For 13 crystals that contain molybdenum, we calculated the formation energy, volume per atom and density with PET-OMAD-S, running UPET. Here is what came out. The mean atomic mass is not a calculated result. It follows directly from the formula. Whether all of these crystals can be made is not something these calculations tell us, and some are known only on paper.

| crystal | structure | formation energy (eV/atom) | mean atomic mass (u) | volume per atom (Å³) | density (g/cm³) |
|---|---|---|---|---|---|
| TiMoCN | P4/mmm | -0.76 | 42.5 | 9.8 | 7.188 |
| W4MoN5 | P-6m2 | -0.35 | 90.1 | 10.1 | 14.871 |
| TaWMo2N4 | Pmm2 | -0.70 | 76.6 | 10.1 | 12.551 |
| MoB | WC type | -0.08 | 53.4 | 11.1 | 7.967 |
| TiRuMo2N2 | Imm2 | -0.58 | 61.5 | 11.5 | 8.874 |
| WMoSi4 | Pmmn | -0.52 | 65.4 | 13.3 | 8.144 |
| Pt2MoSi3 | Pmc2_1 | -0.70 | 95.1 | 14.5 | 10.864 |
| GaMoAs | I4mm | -0.25 | 80.2 | 14.9 | 8.927 |
| WMo6 | C2/m | 0.00 | 108.5 | 15.4 | 11.707 |
| W2Mo3 | Fmmm | 0.00 | 131.1 | 15.5 | 14.055 |
| W2Mo | Fmmm | 0.00 | 154.5 | 15.6 | 16.460 |
| NbWMo2 | Pm | -0.06 | 117.2 | 15.9 | 12.234 |
| Ta2WMo2 | C2/m | -0.08 | 147.5 | 16.2 | 15.102 |

None of the other crystals reaches the density of W2Mo, which is 16.460 g/cm³, and none goes below that of TiMoCN, which is 7.188 g/cm³. On the whole, the mean atomic mass follows the density upward, although some crystals may not fit the trend. Compare W4MoN5 with NbWMo2. The density is higher for W4MoN5 (14.871 g/cm³ against 12.234 g/cm³), but the mean atomic mass of W4MoN5 is lower (90.1 u against 117.2 u). Although the atoms of NbWMo2 are heavier than those of W4MoN5, NbWMo2 is less dense. Each atom in NbWMo2 occupies 15.9 Å³, compared with 10.1 Å³ in W4MoN5, and that larger volume accounts for the difference.